We report the calculated band gap and interlayer binding energy of 9 sheets that contain tellurium. All values come from PBE+D3(BJ) runs in VASP.

| crystal | form | band gap (eV) | binding energy of the two layers (J/m²) |
|---|---|---|---|
| Pt3Te2Se4 | parallel, Se over Te | 0.000 | 0.81 |
| VTeSe | turned 180°, Se over a hollow | 0.000 | 0.59 |
| Sb2Te2Se | parallel, Te over Sb | 0.393 | 0.37 |
| GaTlTeSe | turned 180°, Te over a hollow | 0.000 | 0.33 |
| ZrTe2 | parallel, Te over Te | 0.000 | 0.31 |
| Ga2TeSe | turned 180°, Se over a hollow | 0.884 | 0.31 |
| ScSbTe2Se | parallel, Te over Te | 0.000 | 0.28 |
| PtTe2 | turned 180°, Te over Te | 0.327 | 0.27 |
| Tl2GePbTe2 | turned 180°, Te over Te | 0.000 | 0.21 |

Knowing the band gap of a crystal in this table says little about its interlayer binding energy.